I ran PBEsol calculations in the unnamed plane-wave code for 9 crystals of space group Pm-3m, and the table gives the resulting density, static permittivity, refractive index and Poisson's ratio.

| crystal | density (g/cm³) | static relative permittivity | long-wavelength refractive index | Poisson's ratio |
|---|---|---|---|---|
| CsRb3F4 | 4.144 | 8 | 1.490 | 0.30 |
| CsRb3H4 | 2.979 | 10 | 1.745 | 0.21 |
| Ca3PbF8 | 4.657 | 11 | 1.616 | 0.32 |
| Sr4TeS3 | 4.082 | 14 | 2.286 | 0.24 |
| Cs3RbF4 | 4.567 | 11 | 1.535 | 0.31 |
| NaLi3I4 | 4.130 | 18 | 2.013 | 0.25 |
| Cs3RbH4 | 3.417 | 11 | 1.792 | 0.21 |
| CsK3F4 | 3.196 | 12 | 1.461 | 0.29 |
| CaPb3F8 | 6.985 | 21 | 1.780 | 0.34 |

There was a general tendency for a higher Poisson's ratio to go with a higher density. CsK3F4 and Sr4TeS3 did not fit this. The Poisson's ratio of CsK3F4 was higher (0.29 against 0.24), but its density was lower, 3.196 g/cm³ against 4.082 g/cm³. For the 5 crystals that contain fluorine, the Poisson's ratio averaged 0.31, compared with 0.23 for the remaining ones.